## Point defects in crystals that contain arsenic: maximum shift of a host atom and defect formation energy

The values below are calculated, not measured. They give the maximum shift of a host atom and defect formation energy of 14 point defects in crystals that contain arsenic, from PBEsol runs in VASP.

```
crystal      crystal structure                                                                      defect  max. shift of a host atom (Å)  defect formation energy (eV)
LiMnAs                  P4/nmm                                         Li-on-Mn antisite, cell of 24 atoms                          0.061                        −0.546
Mg2SiSnAs4                  C2  Si-on-Sn antisite, −3% biaxial strain in the (110) plane, cell of 32 atoms                          0.245                        −0.139
Ga2AsN                   P-4m2                                            N interstitial, cell of 33 atoms                          0.638                         0.406
CdAs2                   I4_122                                         As-on-Cd antisite, cell of 24 atoms                          0.057                         1.662
Al2Ga2Sb3As                 Pm                                  Sb vacancy (site 3 of 3), cell of 31 atoms                          0.923                         2.357
Ga3In2As4P                 R3m                                  As vacancy (site 4 of 4), cell of 29 atoms                          0.648                         2.874
AlGa6As7                   R3m                                  Ga vacancy (site 2 of 6), cell of 41 atoms                          0.320                         3.147
AlGaInAs3                 P3m1                        As vacancy (next to 3 Al and 1 In), cell of 23 atoms                          0.954                         3.196
Al2GaAs3                  P3m1                        As vacancy (next to 3 Al and 1 Ga), cell of 23 atoms                          0.635                         3.592
AlIn2As3                 I-4m2                                                Al vacancy, cell of 29 atoms                          0.277                         3.709
CoAs2                   P2_1/c                                         As-on-Co antisite, cell of 36 atoms                          0.285                         3.859
Al4AsP3                     Pm                            Al-on-P antisite (site 1 of 3), cell of 32 atoms                          0.228                         4.345
Al8As5P3                   R3m                                  Al vacancy (site 3 of 8), cell of 47 atoms                          0.123                         5.011
BaSrNiAsO6               F-43m                                                Ba vacancy, cell of 39 atoms                          0.109                         8.716
```

We see no clear link between the defect formation energy and the maximum shift of a host atom in these data. The Ga vacancy in AlGa6As7 and the As vacancy in AlGaInAs3 are close in defect formation energy, with 3.147 eV and 3.196 eV. In maximum shift of a host atom they are far apart, at 0.320 Å and 0.954 Å.